Here you will find calculated values of the surface energy and work function for 17 films with (010) faces. The calculations were done with PBEsol in Quantum ESPRESSO.

```
crystal	crystal structure	film	surface energy (J/m²)	work function (eV)
NbWMo(010)	Fmm2	11.3 Å	3.06	4.7
NbMo(010)	Cmmm	4.5 Å	2.74	4.6
Nb2AsP(010)	Imm2	6.8 Å	2.68	4.7
CoReP(010)	Pnma	7.5 Å	2.60	5.2
TiNi(010)	P2_1/m	7.9 Å	2.41	4.3
W2MoSi5Ge(010)	Cm	4.6 Å	2.32	4.6
ScInN2(010)	C2/m	8.1 Å	2.29	4.3
CoAs(010)	Pnma	6.9 Å	1.58	5.0
TaWO4(010)	Cmmm	3.5 Å	1.53	5.2
Mg3NiC4(010)	Immm	6.5 Å	1.37	4.1
TiNiGe2(010)	Pmn2_1	11.5 Å	1.32	4.1
RuSb2(010)	Pnnm	6.7 Å	1.27	4.7
MgAl2Cu(010)	Cmcm	13.8 Å	1.20	3.7
Ga3SbAsP(010)	Imm2	6.1 Å	0.69	4.8
CuAuSn8(010)	C222	17.4 Å	0.45	4.1
Co2NF(010)	C2/m	8.5 Å	0.40	5.5
Cs2Rb(010)	Fmmm	7.5 Å	0.08	2.1
```

Knowing the work function of a crystal in this set does not tell you much about its surface energy. Among the crystals, 3 contain niobium. Their mean surface energy is 2.83 J/m², compared with 1.39 J/m² for the others.